For 16 crystals of three elements, the minimum direct gaps were calculated with RPBE using Quantum ESPRESSO 7.5 and are given below. Structural relaxation was done separately, with PBE, before these calculations. The mean atomic mass is derived from the composition and does not depend on the calculations.

```
crystal   structure  minimum direct gap (eV)  mean atomic mass (u)
Y5Al3O12        P-1                     5.31                  35.9
Cs4Br3Cl       Cmmm                     4.66                 100.9
HfSiO4         R-3m                     3.89                  45.1
LaTaO4       Cmc2_1                     3.67                  64.0
YTaO4         I-4m2                     3.17                  55.6
LuTaO4        I-4m2                     3.16                  70.0
ScTaO4        I-4m2                     3.14                  48.3
LaTaO4        I-4m2                     3.10                  64.0
TiZnO3          R3c                     2.99                  32.2
YAl7N8         P3m1                     2.74                  24.4
Cs2PtF6       P-3m1                     2.65                  63.9
Sr2Ta2O7      Fd-3m                     1.73                  59.0
Si5PbN8          Pm                     1.68                  32.8
AlGa2As3       P3m1                     0.67                  65.2
CdHgS2         P3m1                     0.28                  94.3
Mg3In2N4       C2/c                     0.26                  39.8
```

No clear link between the mean atomic mass and the minimum direct gap is apparent in these data. Y5Al3O12 shows the largest minimum direct gap in the table, 5.31 eV, while Mg3In2N4 shows the smallest, 0.26 eV. The series ScTaO4 3.14 eV, YTaO4 3.17 eV, LaTaO4 (I-4m2) 3.10 eV differs in one element only, taken down its group, but the minimum direct gap shows no consistent direction.